In the following table, 6 single layers are compared by their maximum atomic spin moment and band gap. These values come from calculations with PBE in PySCF.

\begin{tabular}{lrr}
\hline
crystal & max. spin moment of an atom (μB) & band gap (eV) \\
\hline
MnBiSbS4 & 4.71 & 0.7 \\
MnBiSbSe4 & 4.70 & 0.4 \\
MnGa2S4 & 4.41 & 0.0 \\
FeCl3 & 3.98 & 0.6 \\
VCrBr6 & 3.26 & 0.0 \\
FeNiS2 & 1.31 & 0.0 \\
\hline
\end{tabular}

When the crystals are compared, those with a larger band gap usually also show a larger maximum atomic spin moment, though there may be exceptions. FeCl3 departs from this tendency: its band gap is larger than that of MnBiSbSe4 (0.6 eV against 0.4 eV), yet its maximum atomic spin moment is smaller (3.98 μB against 4.70 μB). Looking at the maximum atomic spin moment, the two ends of the range are MnBiSbS4 with 4.71 μB and FeNiS2 with 1.31 μB. The mean maximum atomic spin moment is 4.61 μB for the 3 crystals that contain manganese and 2.85 μB for the others.